The table below gives the mean nearest-neighbour distance and density of 13 crystals that contain aluminium, all calculated with optB88-vdW in VASP.

| crystal | structure | mean nearest-neighbour distance (Å) | density (g/cm³) |
|---|---|---|---|
| Al2W5Mo | P-4m2 | 2.57 | 14.25 |
| AlWMo | I4mm | 2.70 | 10.80 |
| HfAlC2 | R-3m | 2.23 | 8.41 |
| VAlNi2 | Heusler | 2.51 | 6.69 |
| AlIn2N3 | P6_3mc | 2.03 | 5.85 |
| AlNi | R-3m | 2.50 | 5.66 |
| AlGaW2S8 | Cm | 2.34 | 5.26 |
| GaAlAs2 | P-4m2 | 2.48 | 4.34 |
| Al2TeS | P4/mmm | 2.80 | 4.02 |
| TiAl | Pmma | 2.79 | 3.86 |
| AlB2N3 | Cmc2_1 | 1.61 | 3.43 |
| Al2BP3 | Imm2 | 2.13 | 2.49 |
| Li3Al2 | R-3m | 2.74 | 1.53 |

The density ranges from 1.53 g/cm³ for Li3Al2 to 14.25 g/cm³ for Al2W5Mo. I see no clear link between the mean nearest-neighbour distance and the density here. For the 3 crystals that contain tungsten, the density averages 10.10 g/cm³. The remaining crystals average 4.63 g/cm³.